Computed maximum atomic spin moment and gap between filled and empty levels for point defects in crystals that contain lithium

We calculated the maximum atomic spin moment and gap between filled and empty levels of 6 point defects in crystals that contain lithium with PBE0@PBE, running the calculations in GPAW. The table gathers the results. The geometry of each crystal comes from an earlier relaxation with r2SCAN, a separate method.

```
crystal,crystal structure,defect,max. spin moment of an atom (μB),gap between filled and empty levels (eV)
LiNO3,R-3c,"Cl-doped, cell of 30 atoms",0.2,3.31
LiGaTe2,I-42d,"Ge-doped, cell of 40 atoms",0.1,1.24
LiHS,Pmc2_1,"Br-doped, cell of 24 atoms",0.2,3.69
LiH2N,I-4,"N vacancy, cell of 31 atoms",0.0,1.79
LiC,Immm,"far pair of B dopants, cell of 32 atoms",0.1,2.26
Li2SiO3,Cmc2_1,"Si vacancy, cell of 35 atoms",0.6,3.24
```

There is a tendency here, though not a strict law. A larger maximum atomic spin moment generally goes with a larger gap between filled and empty levels. Not every pair follows this rule. The Si vacancy in Li2SiO3 has a larger maximum atomic spin moment than Br-doped LiHS (0.6 μB against 0.2 μB), yet its gap between filled and empty levels is smaller: 3.24 eV against 3.69 eV. The largest maximum atomic spin moment belongs to the Si vacancy in Li2SiO3 (0.6 μB), the smallest to the N vacancy in LiH2N (0.0 μB).